Runs in the unnamed code with HSE03 gave the density and volume per atom of the 12 crystals of two elements listed in the table. Mean atomic masses were taken from the formulas, not from the calculations.

```
crystal  structure  density (g/cm³)  mean atomic mass (u)  volume per atom (Å³)
AuSn4         Ccce            8.770                   134                 25.44
WMo3          Immm           12.610                   118                 15.53
InAg          Pmma            8.895                   111                 20.79
In3Ag5        Amm2            9.336                   110                 19.65
NbMo3         Immm            9.908                    95                 15.95
VMo3          Immm            9.504                    85                 14.80
NbAs        I4_1md            8.057                    84                 17.29
ZnSe     rock salt            6.305                    72                 19.01
V3Co         Pm-3n            7.263                    53                 12.10
AlNi     CsCl type            6.045                    43                 11.77
CoSi2     fluorite            5.132                    38                 12.41
Al2Ni        P-62m            4.703                    38                 13.26
```

In most cases, a crystal with a larger volume per atom also showed a higher mean atomic mass. ZnSe and WMo3 were one exception. Although ZnSe had the larger volume per atom (19.01 Å³, against 15.53 Å³ for WMo3), its mean atomic mass of 72 u was lower than the 118 u of WMo3. At the top of the range for volume per atom stood AuSn4 with 25.44 Å³, and at the bottom stood AlNi with 11.77 Å³.